The change in volume per atom and distance to the site's neighbours of titanium-doped crystals from calculation

For 7 titanium-doped crystals I computed the change in volume per atom and distance to the site's neighbours with HSE06. The calculations were carried out in the unnamed plane-wave code, and the table summarizes the results.

| crystal | crystal structure | defect | change in volume (%) | mean distance to neighbours (Å) |
|---|---|---|---|---|
| LaCO | C2/m | Ti-doped, cell of 24 atoms | -6.65 | 1.967 |
| SnO2 | P4_2/mnm | Ti-doped, cell of 24 atoms | -1.76 | 1.978 |
| ZnSnP2 | I-42d | Ti-doped, cell of 40 atoms | -0.75 | 2.396 |
| ZnS | wurtzite | Ti-doped, cell of 36 atoms | 1.10 | 2.460 |
| TaAs | I4_1md | Ti-doped, cell of 36 atoms | -0.13 | 2.583 |
| MgMnCr4Se8 | F-43m | Ti-doped, cell of 28 atoms | 0.83 | 2.612 |
| Mo | bcc | Ti-doped, cell of 32 atoms | -0.06 | 2.734 |

The change in volume per atom ranges from -6.65 % for Ti-doped LaCO to 1.10 % for Ti-doped ZnS. On the whole, the distance to the site's neighbours rises with the change in volume per atom: where the change in volume per atom is larger, the distance to the site's neighbours is mostly larger too. An exception is Ti-doped ZnS: its change in volume per atom of 1.10 % is larger than that of Ti-doped Mo (-0.06 %), but its distance to the site's neighbours is smaller, 2.460 Å compared with 2.734 Å.